## Worked example: elastic constant C44 and maximum zone-centre phonon frequency without LO shift of crystals that contain oxygen

For 8 crystals that contain oxygen, the elastic constant C44 and maximum zone-centre phonon frequency without LO shift are given in the following table. The values were obtained from calculations with PBE in the unnamed plane-wave code.

| crystal | structure | C44 (GPa) | max. phonon at Γ, no LO shift (cm⁻¹) |
|---|---|---|---|
| TaNbAl2Pb4O12 | I4/mmm | 103.7 | 882.1 |
| Ga2MoO6 | P4_2/mnm | 82.2 | 793.9 |
| AlGaO3 | cubic perovskite | 61.2 | 798.9 |
| TiAg2MoO6 | P4/mmm | 56.2 | 728.4 |
| BaNb2PbO6 | P4/mmm | 49.4 | 598.7 |
| TiSnPb2O6 | P4mm | 23.7 | 728.2 |
| CaLaBi2O6 | Fm-3m | 22.4 | 586.0 |
| SnO2 | P3_121 | 7.9 | 759.5 |

As a rule, crystals with a higher elastic constant C44 are seen to have a higher maximum zone-centre phonon frequency without LO shift as well, although there are exceptions. Not all crystals follow the trend, as BaNb2PbO6 and SnO2 show. The elastic constant C44 is higher for BaNb2PbO6 (49.4 GPa versus 7.9 GPa), but the maximum zone-centre phonon frequency without LO shift of BaNb2PbO6, 598.7 cm⁻¹, is lower than that of SnO2, 759.5 cm⁻¹. The maximum zone-centre phonon frequency without LO shift ranges from 586.0 cm⁻¹ for CaLaBi2O6 to 882.1 cm⁻¹ for TaNbAl2Pb4O12.